PBE+D3(BJ) calculations with VASP were performed for 9 crystals of four elements, and the resulting formation energy, effective hole mass and effective electron mass are given in the table.

```
crystal           formation energy (eV/atom)  hole mass (mₑ)  electron mass (mₑ)
AlIn2B3N6 (P-6)                        -0.43           2.109               0.702
ScSb3Te4Se2 (Pm)                       -0.47           0.135               0.269
GaInSeS (Pm)                           -0.56           0.243               0.120
Bi3SbS4Br4 (Pm)                        -0.71           1.031               0.386
TaReMo2S8 (Pmm2)                       -1.01           0.724               0.621
ZrHf2PtS8 (P-1)                        -1.30           0.629               0.510
Hf2BrN2Cl (R3m)                        -1.93           1.108               0.979
ZrHfN2Cl2 (C2/m)                       -1.97           0.955               0.919
LaBiI2O2 (P4mm)                        -2.08           0.759               0.232
```

A clear connection between effective electron mass and formation energy cannot be established from these data. Averaged over the 3 crystals that contain hafnium, the formation energy amounts to -1.73 eV/atom. The average over the rest of the table is -0.88 eV/atom. With -0.43 eV/atom, the formation energy of AlIn2B3N6 is the highest in the set. The lowest formation energy, -2.08 eV/atom, is calculated for LaBiI2O2. It should be kept in mind that such calculations do not show whether every one of these crystals can be made. Some of them exist only on paper.